Calculated effective hole mass, effective electron mass and minimum direct gap for crystals that contain hafnium

We consider 8 crystals that contain hafnium. Their effective hole mass, effective electron mass and minimum direct gap were calculated with VASP at the LDA level and are listed below. All structures were first relaxed with PBE, and the calculations were then performed on them.

\begin{tabular}{lrrr}
\hline
crystal & hole mass (mₑ) & electron mass (mₑ) & minimum direct gap (eV) \\
\hline
MgHfO3 (Cmce) & 1.436 & 0.54 & 3.3 \\
ZrHf3O8 (P1) & 1.855 & 1.92 & 4.2 \\
HfSi2SnO8 (I-4m2) & 2.336 & 0.41 & 2.5 \\
HfC (P6\_3mc) & 0.940 & 0.37 & 0.7 \\
HfSi2GeO8 (I-4m2) & 2.081 & 0.36 & 1.2 \\
Sc2ZrHfO7 (Cmc2\_1) & 1.481 & 2.42 & 3.0 \\
ZrHfSi2O8 (Cmm2) & 2.181 & 1.79 & 2.7 \\
ZrHfGe2O8 (Cmm2) & 1.932 & 0.45 & 2.2 \\
\hline
\end{tabular}

A tendency can be seen in the table: a larger minimum direct gap mostly comes with a larger effective electron mass. Not every pair follows this pattern. For MgHfO3 the minimum direct gap is 3.3 eV and for Sc2ZrHfO7 it is 3.0 eV, so MgHfO3 has the larger minimum direct gap, yet the effective electron mass of MgHfO3, 0.54 mₑ, is smaller than the 2.42 mₑ of Sc2ZrHfO7. The largest minimum direct gap is found for ZrHf3O8 and the smallest for HfC.